Each of the 8 crystals of two elements in the table was calculated with PBEsol in VASP, and the columns give the Poisson's ratio and heat capacity at 300 K that came out.

<table>
<tr><th>crystal</th><th>structure</th><th>Poisson's ratio</th><th>isobaric heat capacity at 300 K (J/(K·mol of atoms))</th></tr>
<tr><td>Ni3O2</td><td>R-3m</td><td>0.41</td><td>20.47</td></tr>
<tr><td>CdTe</td><td>wurtzite</td><td>0.35</td><td>24.39</td></tr>
<tr><td>ScRu</td><td>CsCl type</td><td>0.34</td><td>24.26</td></tr>
<tr><td>VW</td><td>Fd-3m</td><td>0.37</td><td>23.70</td></tr>
<tr><td>ScRh</td><td>CsCl type</td><td>0.33</td><td>23.63</td></tr>
<tr><td>MgSe</td><td>zinc blende</td><td>0.36</td><td>23.03</td></tr>
<tr><td>Si5Sn3</td><td>P-4m2</td><td>0.25</td><td>21.95</td></tr>
<tr><td>LaS</td><td>rock salt</td><td>0.29</td><td>23.95</td></tr>
</table>

Ni3O2 has the highest Poisson's ratio in the table, at 0.41, and Si5Sn3 has the lowest Poisson's ratio, at 0.25. Knowing the heat capacity at 300 K of a crystal in this table tells you little about its Poisson's ratio.